For 7 crystals of space group P-4m2 that contain lead, the lattice parameter a and minimum optical phonon frequency were calculated with PBEsol, using Quantum ESPRESSO 7.5, and are collected in the table below.

| crystal | a (Å) | min. optical phonon at Γ (cm⁻¹) |
|---|---|---|
| GePbC2 | 3.4494 | 134 |
| GeSnPb2 | 4.6151 | 20 |
| Ge2SnPb | 4.3998 | 34 |
| SiGe2Pb | 4.1444 | 47 |
| SnPbC2 | 3.6458 | 107 |
| HgPbS2 | 4.3627 | 15 |
| ZnPbP2 | 4.0794 | 63 |

Crystals with a larger lattice parameter a tend to have a lower minimum optical phonon frequency, though not without exception. Compare GeSnPb2 with HgPbS2: the lattice parameter a is larger for GeSnPb2 (4.6151 Å) than for HgPbS2 (4.3627 Å), while the minimum optical phonon frequency of GeSnPb2 (20 cm⁻¹) is higher than that of HgPbS2 (15 cm⁻¹). This is an exception to the tendency. The lattice parameter a ranges from 3.4494 Å for GePbC2 to 4.6151 Å for GeSnPb2.